**Calculated band gap, formation energy and mean nearest-neighbour distance of crystals of space group R3c**

This table lists the band gap, formation energy and mean nearest-neighbour distance of 9 crystals of space group R3c, calculated with PBEsol in ABINIT. No calculation is needed for the mean atomic mass, since the formula fixes it.

```
crystal  band gap (eV)  formation energy (eV/atom)  mean atomic mass (u)  mean nearest-neighbour distance (Å)
Au3PS3           1.421                     −0.0514                   103                                 2.24
YInO3            2.656                     −2.5949                    50                                 2.15
ScBiO3           3.056                     −2.4242                    60                                 2.10
ScInO3           2.831                     −2.5899                    42                                 2.07
NaTaO3           2.803                     −2.7233                    50                                 2.04
ScGaO3           3.895                     −2.7432                    33                                 1.96
LiNbO3           3.494                     −2.6365                    30                                 1.92
ScAlO3           4.779                     −3.3410                    24                                 1.91
TiZnO3           2.908                     −2.4517                    32                                 1.89
```

The mean nearest-neighbour distance ranges from 1.89 Å for TiZnO3 up to 2.24 Å for Au3PS3. Crystals with a larger mean nearest-neighbour distance tend to have a higher mean atomic mass as well. YInO3 and ScBiO3 go against the trend. With 2.15 Å against 2.10 Å, YInO3 has the larger mean nearest-neighbour distance, yet its mean atomic mass of 50 u is lower than the 60 u of ScBiO3. Here the mean nearest-neighbour distance rises steadily as one element moves down its group: ScAlO3 1.91 Å, ScGaO3 1.96 Å, ScInO3 2.07 Å. Keep in mind that PBEsol usually gives band gaps below the measured ones.